For 10 cadmium vacancies, outward shift of the neighbours, maximum shift of a host atom and defect formation energy were calculated with PBEsol using Quantum ESPRESSO. The results are given below.

\begin{tabular}{lrrrrr}
\hline
crystal & crystal structure & defect & mean outward shift of neighbours (Å) & max. shift of a host atom (Å) & defect formation energy (eV) \\
\hline
CdHg2Te3 & P3m1 & Cd vacancy, cell of 23 atoms & -0.27 & 0.3 & 2.098 \\
ZnCdO2 & P3m1 & Cd vacancy (site 2 of 3), cell of 35 atoms & 0.11 & 0.2 & 4.564 \\
RbCdF3 & cubic perovskite & Cd vacancy, cell of 39 atoms & 0.14 & 0.3 & 6.484 \\
CdHg3Se4 & P-42m & Cd vacancy, −0.5\% biaxial strain in the (001) plane, cell of 31 atoms & -0.27 & 0.3 & 2.621 \\
Cd2TeSe & P-4m2 & Cd vacancy, cell of 31 atoms & -0.27 & 0.4 & 2.498 \\
CdAg & CsCl type & Cd vacancy, cell of 31 atoms & -0.12 & 0.1 & 1.016 \\
Ga2CdO4 & spinel & Cd vacancy, cell of 27 atoms & 0.04 & 0.1 & 5.478 \\
Cd5Te4Se & R3m & Cd vacancy (site 3 of 5), cell of 29 atoms & -0.08 & 0.4 & 2.715 \\
CdSiAs2 & R3m & Cd vacancy, cell of 27 atoms & -0.49 & 0.6 & 0.332 \\
Cr2CdSe4 & spinel & Cd vacancy, cell of 27 atoms & -0.10 & 0.1 & 1.599 \\
\hline
\end{tabular}

Defect formation energy and outward shift of the neighbours tend to move together here. Crystals with a higher defect formation energy mostly show a larger outward shift of the neighbours. The Cd vacancy in CdHg3Se4 and the Cd vacancy in Cr2CdSe4 do not follow this tendency. The Cd vacancy in CdHg3Se4 has the higher defect formation energy (2.621 eV against 1.599 eV), but its outward shift of the neighbours is smaller (−0.27 Å against −0.10 Å).